Results for crystals that contain bromine: formation energy, effective electron mass, volume per atom and density

Using the unnamed code with r2SCAN+rVV10, I obtained the formation energy, effective electron mass, volume per atom and density of 11 crystals that contain bromine, listed in the table below.

| crystal | formation energy (eV/atom) | electron mass (mₑ) | volume per atom (Å³) | density (g/cm³) |
|---|---|---|---|---|
| SiH22C16Br6N2F2 (P-1) | -0.36 | 2.21 | 11.696 | 2.28 |
| SnH22C16Br6N2F2 (P-1) | -0.37 | 2.48 | 12.150 | 2.45 |
| PbH22C16Br6N2F2 (P-1) | -0.35 | 2.45 | 12.305 | 2.66 |
| C4S3Br4 (P-1) | 0.06 | 1.39 | 22.429 | 3.12 |
| Ca5Br8Cl2 (P4/n) | -2.55 | 1.01 | 26.987 | 3.74 |
| ScPbSbBr2 (P-6m2) | -0.58 | 0.43 | 43.572 | 4.07 |
| Ba5Br8Cl2 (P4/n) | -2.81 | 0.68 | 34.315 | 4.51 |
| Ga2BrN (P-6m2) | -0.27 | 0.85 | 21.056 | 4.60 |
| Sn3I5Br (P3m1) | -0.83 | 0.46 | 39.647 | 4.98 |
| SnPbBr4 (P4/nmm) | -1.00 | 0.33 | 30.290 | 5.90 |
| RbPb2AsBr2 (P-6m2) | -1.04 | 0.17 | 32.886 | 6.18 |

In general, the effective electron mass is smaller where the volume per atom is larger, though not in every case. For ScPbSbBr2 and RbPb2AsBr2, the trend is reversed: ScPbSbBr2 has the larger volume per atom of the two (43.572 Å³ and 32.886 Å³), but the effective electron mass of ScPbSbBr2 (0.43 mₑ) is larger than that of RbPb2AsBr2 (0.17 mₑ).